# Band gap, volume per atom and density for a set of crystals of two elements

This table collects band gap, volume per atom and density for 6 crystals of two elements, each calculated with RPBE+D4 in the unnamed code.

| crystal | band gap (eV) | volume per atom (Å³) | density (g/cm³) |
|---|---|---|---|
| PbSe | 0.38 | 28.83 | 8.241 |
| GaN | 0.86 | 9.23 | 7.528 |
| VN | 0.00 | 8.34 | 6.463 |
| SnSe | 0.71 | 26.28 | 6.245 |
| BaS | 2.37 | 32.94 | 4.270 |
| NaF | 6.18 | 13.58 | 2.567 |

As a rule, the entries with a higher density are those with a smaller band gap. The trend does not hold for PbSe and VN. Although the density of PbSe is higher (8.241 g/cm³ versus 6.463 g/cm³), its band gap is larger (0.38 eV versus 0.00 eV). At the top of the range in band gap stands NaF with 6.18 eV. At the bottom stands VN with 0.00 eV. Band gaps calculated with RPBE+D4 are usually smaller than measured ones.